Maximum gap near the Fermi level, change in volume per atom and maximum atomic spin moment for a set of point defects in crystals that contain tantalum

The table below lists the maximum gap near the Fermi level, change in volume per atom and maximum atomic spin moment of 9 point defects in crystals that contain tantalum, all calculated with PBEsol in VASP.

```
crystal,crystal structure,defect,max. gap near the Fermi level (eV),change in volume (%),max. spin moment of an atom (μB)
LaTaO4,Cmc2_1,"Ru-doped, cell of 24 atoms",1.172,-2.5,1.8
LaYTa2O8,P2,"W-doped, cell of 24 atoms",3.051,-0.3,0.7
YTaO4,P2/c,"H-doped, cell of 24 atoms",3.661,-0.3,0.5
TaNbO5,Pmm2,2.5% N,0.610,0.3,0.5
Ta2O5,C2/c,5% N,2.159,0.7,0.5
TaCu3S4,P-43m,6.25% Cl,1.605,0.5,0.4
TaNbAl2O8,Cm,4.17% P,1.508,1.6,0.3
LiTaGeO5,C2/c,"Bi-doped, cell of 32 atoms",2.401,3.0,0.2
LaMg2TaO6,R-3,"Ba-doped, cell of 40 atoms",4.023,1.7,0.1
```

Broadly speaking, the maximum atomic spin moment falls as the change in volume per atom rises, though there are some exceptions. One exception concerns Ta2O5 with 5% N and TaCu3S4 with 6.25% Cl. The change in volume per atom is larger for Ta2O5 with 5% N (0.7 %) than for TaCu3S4 with 6.25% Cl (0.5 %), while the maximum atomic spin moment of Ta2O5 with 5% N, at 0.5 μB, is larger than that of TaCu3S4 with 6.25% Cl, at 0.4 μB. The change in volume per atom ranges from -2.5 % for Ru-doped LaTaO4 up to 3.0 % for Bi-doped LiTaGeO5. For the 3 crystals that contain lanthanum, the average change in volume per atom comes to -0.4 %, against 1.0 % for the remaining crystals.